The mean nearest-neighbour distance, minimum direct gap and lattice parameter c shown here were obtained from SCAN calculations in VASP for 7 crystals of space group P-4m2 that contain sulfur.

| crystal | mean nearest-neighbour distance (Å) | minimum direct gap (eV) | c (Å) |
|---|---|---|---|
| Cd2TeS | 2.6375 | 0.836 | 6.12 |
| Cd2SeS | 2.5759 | 1.158 | 6.00 |
| Zn2TeS | 2.4362 | 1.348 | 5.68 |
| Zn2SeS | 2.3663 | 2.135 | 5.52 |
| MgZnS2 | 2.3656 | 3.232 | 5.53 |
| ZnBeS2 | 2.1779 | 3.627 | 5.17 |
| Be2SeS | 2.1495 | 3.201 | 5.00 |

Cd2TeS had the largest lattice parameter c of all the crystals, 6.12 Å, whereas the lattice parameter c of Be2SeS was the smallest, 5.00 Å. I found that a larger lattice parameter c usually went together with a larger mean nearest-neighbour distance. An exception to this was MgZnS2: its lattice parameter c (5.53 Å) was larger than that of Zn2SeS (5.52 Å), but its mean nearest-neighbour distance (2.3656 Å) was smaller than that of Zn2SeS (2.3663 Å).